Calculations with PBEsol in the unnamed plane-wave code gave the work function and mean nearest-neighbour distance shown here for 8 films that contain nitrogen.

\begin{tabular}{lrrrr}
\hline
crystal & crystal structure & film & work function (eV) & mean nearest-neighbour distance (Å) \\
\hline
Ga5P3N2(110) & – & 10 Å, N at the surface & 4.942 & 2.129 \\
TaMo3N4(10-10) & – & 7 Å, N at the surface & 4.630 & 2.112 \\
AlB2PN2(100) & Imm2 & 7.7 Å & 4.508 & 1.546 \\
Ta2CN(100) & Imm2 & 7.4 Å & 4.406 & 2.120 \\
NbN(11-20) & WC type & 7.3 Å & 4.100 & 2.131 \\
Hf5N4(10-11) & R-3m & 11.0 Å & 3.953 & 2.165 \\
Sc4InN5(100) & C2/m & 18.4 Å & 3.398 & 2.142 \\
ZrTiN2(110) & P4/mmm & 6.6 Å & 2.493 & 2.134 \\
\hline
\end{tabular}

The largest mean nearest-neighbour distance in the table belongs to Hf5N4(10-11) (2.165 Å), the smallest mean nearest-neighbour distance to AlB2PN2(100) (1.546 Å). Crystals with a larger mean nearest-neighbour distance tend to have a smaller work function.

The tendency does not hold in every case. Compare Ga5P3N2(110) and AlB2PN2(100): the former has the larger mean nearest-neighbour distance (2.129 Å against 1.546 Å), but its work function is larger (4.942 eV against 4.508 eV). Mean nearest-neighbour distance: 2.165 Å (Hf5N4(10-11)) against 2.134 Å (ZrTiN2(110)). Work function: 3.953 eV (Hf5N4(10-11)) against 2.493 eV (ZrTiN2(110)). Here too the mean nearest-neighbour distance of Hf5N4(10-11) is larger and its work function is larger, contrary to the tendency. For Ta2CN(100) and ZrTiN2(110), the mean nearest-neighbour distance is 2.120 Å and 2.134 Å respectively, nearly the same, whereas the work function is 4.406 eV and 2.493 eV.